**Computed defect formation energy, gap between filled and empty levels, maximum shift of a host atom and outward shift of the neighbours for point defects in crystals that contain germanium**

We computed the defect formation energy, gap between filled and empty levels, maximum shift of a host atom and outward shift of the neighbours of 7 point defects in crystals that contain germanium at the PBEsol level in VASP, and the table gathers the values.

```
crystal    crystal structure                                             defect  defect formation energy (eV)  gap between filled and empty levels (eV)  max. shift of a host atom (Å)  mean outward shift of neighbours (Å)
TiGe2SnO8               Cmmm                Sn-on-Ge antisite, cell of 24 atoms                          0.30                                      1.85                            0.1                                 0.114
Ge2SiN4                I-42d                Ge-on-Si antisite, cell of 28 atoms                          2.48                                      2.51                            0.1                                 0.089
Si2GeN4                  R3m  Ge-on-Si antisite (6-fold site), cell of 28 atoms                          2.79                                      2.40                            0.1                                 0.059
Si2GeSn                P-4m2                Si-on-Sn antisite, cell of 32 atoms                         -0.28                                      0.14                            0.2                                -0.174
ZnGeP2                 I-42d                       Zn vacancy, cell of 31 atoms                          2.89                                      0.00                            0.2                                -0.211
Si5GeC6                 P3m1                 C-on-Ge antisite, cell of 48 atoms                          2.18                                      1.34                            0.3                                -0.264
Si3Ge4                   R3m         Ge vacancy (site 6 of 8), cell of 41 atoms                          2.19                                      0.00                            0.5                                -0.452
```

As a rule, though not a strict one, the gap between filled and empty levels decreases as the maximum shift of a host atom increases. The C-on-Ge antisite in Si5GeC6 and the Zn vacancy in ZnGeP2 run against this pattern. The C-on-Ge antisite in Si5GeC6 has the larger maximum shift of a host atom (0.3 Å vs. 0.2 Å), and still its gap between filled and empty levels, 1.34 eV, is larger than the 0.00 eV found for the Zn vacancy in ZnGeP2.

The defects considered here are neutral. Their energies are given for atoms exchanged with the pure elements.